Crystals that contain indium, volume per atom and density from calculation

For 9 crystals that contain indium, volume per atom and density were computed at the PBEsol level using the unnamed code and are summarized in the table.

```
crystal	structure	volume per atom (Å³)	density (g/cm³)
AlGaInBAs4	Cm	21.5	5.0
Ga3InP4	P-43m	21.4	4.3
Al3In5N8	Cm	13.4	6.0
InP3	R-3m	19.6	4.4
InN	wurtzite	15.5	6.9
In5AgSe8	P-42m	27.8	5.6
In2O3	R-3c	12.8	7.2
InSe	P6_3/mmc	27.6	5.8
InSb3	Fm-3m	25.8	7.7
```

The highest density is found for InSb3, the lowest density for Ga3InP4. No clear relation between volume per atom and density is apparent in this set. The relation used is density = 1.6605 × mean atomic mass / volume per atom, with mass in u, volume in Å³ and density in g/cm³.